**Sodium vacancies: maximum gap near the Fermi level, outward shift of the neighbours and defect formation energy**

The table below lists maximum gap near the Fermi level, outward shift of the neighbours and defect formation energy for 10 sodium vacancies. All values were calculated with r2SCAN in VASP 6.6.1.

```
crystal    crystal structure                                                defect  max. gap near the Fermi level (eV)  mean outward shift of neighbours (Å)  defect formation energy (eV)
Na3Bi                  Fm-3m  Na vacancy (next to 4 Bi and 4 Na), cell of 31 atoms                                 0.4                                  -0.5                           0.1
Na2PtC2                P-3m1                          Na vacancy, cell of 29 atoms                                 0.5                                   0.1                           2.3
NaCuSe                P4/nmm                          Na vacancy, cell of 23 atoms                                 0.8                                   0.0                           1.6
NaTi2BiO6                 R3                          Na vacancy, cell of 39 atoms                                 2.4                                   0.1                           4.8
NaYS2                   R-3m                          Na vacancy, cell of 27 atoms                                 2.8                                   0.0                           4.0
KNaNbSbO6              F-43m                          Na vacancy, cell of 39 atoms                                 3.1                                   0.1                           4.6
NaReO4                I4_1/a                          Na vacancy, cell of 23 atoms                                 3.8                                   0.1                           6.3
NaH                rock salt                          Na vacancy, cell of 53 atoms                                 4.4                                   0.2                           2.9
NaSi2N3               Cmc2_1                          Na vacancy, cell of 35 atoms                                 4.9                                   0.1                           3.3
NaHF2                 I4/mcm                          Na vacancy, cell of 31 atoms                                 8.2                                   0.1                           7.2
```

Crystals with a larger maximum gap near the Fermi level mostly have a higher defect formation energy as well. It is a tendency, not a strict rule. Against this, the Na vacancy in NaH has a larger maximum gap near the Fermi level than the Na vacancy in NaTi2BiO6 (4.4 eV against 2.4 eV). Its defect formation energy, 2.9 eV, is lower than that of the Na vacancy in NaTi2BiO6, 4.8 eV. For maximum gap near the Fermi level, the Na vacancy in NaHF2 is at the top with 8.2 eV. The Na vacancy in Na3Bi is at the bottom with 0.4 eV. The defects are neutral. Their energies are for atoms exchanged with the pure elements.